PBEsol calculations in the unnamed plane-wave code give the elastic constant C13, maximum zone-centre phonon frequency without LO shift and bulk modulus shown below for 7 crystals that contain titanium. Mean atomic masses come directly from the formulas, not from the calculations.

```
crystal,structure,C13 (GPa),"max. phonon at Γ, no LO shift (cm⁻¹)",mean atomic mass (u),bulk modulus (GPa)
Ti5Ni3,P4/mmm,142,303.5,52,154.6
TiCuAgRu,I-4m2,130,244.0,80,186.9
Ti2GaCu,I4/mmm,127,291.4,57,137.2
Ti3N,P6_322,102,600.6,39,169.5
TiAl2Rh,P3m1,101,342.2,51,124.5
TiAl5Rh,P4/mmm,81,363.4,41,121.7
TiZnCuAgS4,I-4,70,405.0,52,80.5
```

Crystals whose elastic constant C13 is higher tend to have a higher bulk modulus as well. Compared with TiCuAgRu, Ti5Ni3 has a higher elastic constant C13 (142 GPa, 130 GPa) and still a lower bulk modulus (154.6 GPa, 186.9 GPa). Similar elastic constant C13, different bulk modulus: Ti3N has 102 GPa and 169.5 GPa, TiAl2Rh has 101 GPa and 124.5 GPa.